### Calculated birefringence and density of crystals of two elements

The table lists the birefringence and density of 6 crystals of two elements, all calculated with r2SCAN+D3(BJ) in the unnamed code.

```
crystal            birefringence, extraordinary less ordinary index  density (g/cm³)
SrO (P6_3/mmc)                                                0.005             4.28
Mg3P2 (Pn-3m)                                                 0.000             2.12
CdCl2 (R-3m)                                                 −0.150             4.09
CdCl2 (CdI2 type)                                            −0.153             4.09
SrCl2 (fluorite)                                              0.000             3.13
ZrO2 (I4_1/amd)                                              −0.038             4.78
```

The highest density in the table belongs to ZrO2 (4.78 g/cm³), the lowest to Mg3P2 (2.12 g/cm³). The birefringence gives no clear indication of the density here.